# Summary of density and volume per atom in crystals that contain antimony

For 8 crystals that contain antimony, we calculated the density and volume per atom with PET-OMat-S, using UPET, and collect the results here. Mean atomic mass is set by the formula alone and is not a calculated quantity.

```json
[
  {"crystal": "Al4SbAsP2", "structure": "Amm2", "mean atomic mass (u)": 45.82, "density (g/cm³)": 3.21, "volume per atom (Å³)": 23.7},
  {"crystal": "AlGa5SbN5", "structure": "P3m1", "mean atomic mass (u)": 47.28, "density (g/cm³)": 5.58, "volume per atom (Å³)": 14.1},
  {"crystal": "AlGaSbP3", "structure": "P3m1", "mean atomic mass (u)": 51.90, "density (g/cm³)": 3.59, "volume per atom (Å³)": 24.0},
  {"crystal": "SrZn2Sb2", "structure": "P-3m1", "mean atomic mass (u)": 92.38, "density (g/cm³)": 5.49, "volume per atom (Å³)": 28.0},
  {"crystal": "Ga2In2Sb3P", "structure": "Pmm2", "mean atomic mass (u)": 95.67, "density (g/cm³)": 5.19, "volume per atom (Å³)": 30.6},
  {"crystal": "GaIn2TlSb4", "structure": "Pm", "mean atomic mass (u)": 123.85, "density (g/cm³)": 5.80, "volume per atom (Å³)": 35.4},
  {"crystal": "YPtSb", "structure": "half-Heusler", "mean atomic mass (u)": 135.25, "density (g/cm³)": 9.31, "volume per atom (Å³)": 24.1},
  {"crystal": "YbBiSb", "structure": "Amm2", "mean atomic mass (u)": 167.93, "density (g/cm³)": 9.92, "volume per atom (Å³)": 28.1}
]
```

The largest volume per atom in the table belongs to GaIn2TlSb4 (35.4 Å³), the smallest to AlGa5SbN5 (14.1 Å³). Broadly, a larger volume per atom goes with a higher mean atomic mass in this set.

Compare Ga2In2Sb3P and YPtSb: Ga2In2Sb3P has the larger volume per atom, 30.6 Å³ against 24.1 Å³, yet its mean atomic mass of 95.67 u is lower than the 135.25 u found for YPtSb. With almost equal volumes per atom, 23.7 Å³ for Al4SbAsP2 and 24.1 Å³ for YPtSb, the two still differ clearly in mean atomic mass: 45.82 u against 135.25 u. Averaged over the 3 entries that contain aluminium, the volume per atom is 20.6 Å³. For the rest it is 29.2 Å³.